# A table of maximum instantaneous d-shell moment and maximum lasting d-shell moment for crystals that contain rhenium

The maximum instantaneous d-shell moment and maximum lasting d-shell moment given here for 9 crystals that contain rhenium were obtained by calculation, with PBEsol+DMFT as the method and w2dynamics as the code. The crystal structures were relaxed beforehand, with r2SCAN. The calculations assume a paramagnet at 600 K. Unlike the other columns, the mean atomic mass needs no calculation. The formula gives it.

```
crystal              max. instantaneous moment of a d shell (μB)  max. lasting moment of a d shell (μB)  mean atomic mass (u)
MnAlRe (I4mm)                                                1.9                                   0.25                  89.4
Mn3Al2Re (Amm2)                                              2.1                                   0.58                  67.5
ReMoB2 (I-4m2)                                               1.7                                   0.05                  75.9
Mn3Cd2Re3Ge4 (Cmmm)                                          3.3                                   3.12                 103.2
VRe (CsCl type)                                              1.8                                   0.07                 118.6
Co2ReGe (Heusler)                                            1.5                                   0.47                  94.2
MnAl2Re3 (Amm2)                                              2.0                                   0.39                 111.3
Mn2CdReGe2 (Cccm)                                            3.4                                   3.13                  92.3
MnCd2Re5Ge4 (Cmmm)                                           3.3                                   3.12                 125.1
```

For Mn2CdReGe2 the maximum lasting d-shell moment is 3.13 μB. No crystal in the table goes above that. For ReMoB2 it is 0.05 μB, and none goes below. A rough rule holds in this set. A larger maximum lasting d-shell moment tends to come with a larger maximum instantaneous d-shell moment. Treat it as a tendency only. Here is a case that breaks the rule. Co2ReGe has a maximum lasting d-shell moment of 0.47 μB, MnAlRe one of 0.25 μB. So the maximum lasting d-shell moment is larger for Co2ReGe. Its maximum instantaneous d-shell moment is 1.5 μB, though, and that is smaller than 1.9 μB for MnAlRe. The mean maximum lasting d-shell moment is 3.12 μB for the 3 crystals that contain cadmium. It is 0.30 μB for the others in the table.